Crystals of space group F-43m: density of states near the Fermi level and Fermi velocity

For 9 crystals of space group F-43m, the density of states near the Fermi level and Fermi velocity were calculated with rSCAN using VASP 6.6.1, and the results are given below. All structures used here had first been relaxed with PBEsol. The mean atomic mass is taken from the formula, so it is not an output of the calculations.

| crystal | DOS within 0.2 eV of the Fermi level (states/eV per atom) | mean atomic mass (u) | mean Fermi velocity (×10⁵ m/s) |
|---|---|---|---|
| FeCoNi2 | 0.97 | 58.04 | 2.790 |
| NbFeCoSi | 0.22 | 58.94 | 2.831 |
| LiMgIn2 | 0.46 | 65.22 | 9.594 |
| Li2AuGe | 0.25 | 70.87 | 10.084 |
| MnNiRhSn | 0.70 | 83.81 | 4.335 |
| CoNi2W | 1.08 | 90.04 | 2.121 |
| NiAg2Sn | 0.39 | 98.29 | 8.589 |
| Mn2PdPt | 0.68 | 102.84 | 4.475 |
| Ag2AuSn | 0.22 | 132.85 | 11.025 |

Crystals with a higher Fermi velocity mostly have a lower density of states near the Fermi level. An exception is LiMgIn2, whose Fermi velocity of 9.594 ×10⁵ m/s is higher than that of NbFeCoSi (2.831 ×10⁵ m/s), while its density of states near the Fermi level, 0.46 states/eV per atom, is higher than that of NbFeCoSi, 0.22 states/eV per atom.